Change in volume per atom, substitution energy, maximum gap near the Fermi level and distance to the site's neighbours computed for tellurium-doped crystals that contain phosphorus

The following table gives calculated change in volume per atom, substitution energy, maximum gap near the Fermi level and distance to the site's neighbours for 7 tellurium-doped crystals that contain phosphorus. The calculations used PBE and were carried out with the unnamed plane-wave code.

```
crystal    crystal structure                      defect  change in volume (%)  substitution energy (eV)  max. gap near the Fermi level (eV)  mean distance to neighbours (Å)
Al2AsP                    Cm  Te-doped, cell of 48 atoms                  0.70                     1.155                                1.46                            2.701
Al5As3P2                 R3m  Te-doped, cell of 30 atoms                  1.27                     1.332                                1.33                            2.699
ZnSnP2                 P-4m2  Te-doped, cell of 32 atoms                  3.25                     0.663                                0.29                            2.791
GaP              zinc blende  Te-doped, cell of 54 atoms                  2.28                     1.454                                1.38                            2.673
Al3As2P                 Imm2  Te-doped, cell of 30 atoms                  1.18                     1.199                                1.46                            2.711
Al3AsP2                 P3m1  Te-doped, cell of 24 atoms                  1.45                     1.218                                1.10                            2.698
Al4SbAs2P              P-42m  Te-doped, cell of 32 atoms                  2.15                     1.054                                0.67                            2.747
```

Crystals with a larger maximum gap near the Fermi level tend to have a smaller change in volume per atom, although the relation is not strict. The tendency does not hold for Te-doped GaP and Te-doped Al3AsP2. Although the maximum gap near the Fermi level of Te-doped GaP is larger (1.38 eV compared with 1.10 eV), its change in volume per atom, 2.28 %, is larger than that of Te-doped Al3AsP2, 1.45 %. Defect energies are given for neutral defects, with atoms exchanged with the pure elements.